We report Fermi velocity and mean nearest-neighbour distance of 8 crystals of the NiAs type, all computed with optB88-vdW using VASP 6.6.1.

| crystal | mean Fermi velocity (×10⁵ m/s) | mean nearest-neighbour distance (Å) |
|---|---|---|
| NiS | 3.27 | 2.3843 |
| MnAs | 3.51 | 2.5118 |
| NiSe | 3.99 | 2.5113 |
| NiSb | 6.29 | 2.6159 |
| InAs | 7.35 | 2.8969 |
| PtSb | 7.92 | 2.8001 |
| PdSb | 8.14 | 2.7866 |
| PtSn | 9.01 | 2.7726 |

A higher Fermi velocity tends to go with a larger mean nearest-neighbour distance. An exception is PtSn: its Fermi velocity is higher than that of InAs (9.01 ×10⁵ m/s against 7.35 ×10⁵ m/s), yet its mean nearest-neighbour distance is smaller (2.7726 Å against 2.8969 Å).

Among these crystals, InAs shows the largest mean nearest-neighbour distance and NiS the smallest, with 2.8969 Å and 2.3843 Å. Along NiSb 2.6159 Å, PdSb 2.7866 Å, PtSb 2.8001 Å, each step down the group increases the mean nearest-neighbour distance.